The table covers 13 crystals of space group I-4m2 that contain tellurium. Its columns give the bulk modulus, elastic constant C33 and mean nearest-neighbour distance, computed with PET-OMAD-S in UPET. Bear in mind that the mean atomic mass is not a computed value. The formula fixes it. A calculation cannot show that a crystal can be made. Some of those listed exist only on paper.

```
crystal     mean atomic mass (u)  bulk modulus (GPa)  C33 (GPa)  mean nearest-neighbour distance (Å)
Zn5Te2SeS2                 72.52                  61       82.4                               2.4408
Zn2HgTe2Se                110.92                  50       67.1                               2.5894
Cd5TeSe4                  100.55                  49       58.7                               2.6569
Sc2SnTe4                  102.72                  47      116.6                               2.8814
Hg3Te2S                   148.17                  45       52.8                               2.6993
Cd3Te2S                   104.08                  45       54.0                               2.6825
MgCd2Te2S                  89.40                  43       53.0                               2.6677
Mg5TeSe4                   56.50                  43       51.3                               2.5982
Cd2HgTe2Se                126.60                  43       50.8                               2.7348
ZnHg2Te3                  141.56                  43       56.6                               2.7334
Mg2HgTe2Se                 97.23                  39       42.4                               2.6977
MgHg2Te3                  134.71                  36       41.5                               2.8033
KLiZnTe2                   73.32                  23       35.9                               2.9017
```

The bulk modulus ranges from 23 GPa for KLiZnTe2 to 61 GPa for Zn5Te2SeS2. Here bulk modulus and elastic constant C33 mostly rise together. A higher bulk modulus usually comes with a higher elastic constant C33. Hg3Te2S and ZnHg2Te3 break the pattern. With 45 GPa against 43 GPa, Hg3Te2S has the higher bulk modulus. Its elastic constant C33 of 52.8 GPa is lower than the 56.6 GPa of ZnHg2Te3. The same happens with Zn2HgTe2Se and Sc2SnTe4. Of the two, Zn2HgTe2Se has the higher bulk modulus: 50 GPa as against 47 GPa. But the elastic constant C33 of Zn2HgTe2Se is lower than that of Sc2SnTe4, at 67.1 GPa as against 116.6 GPa.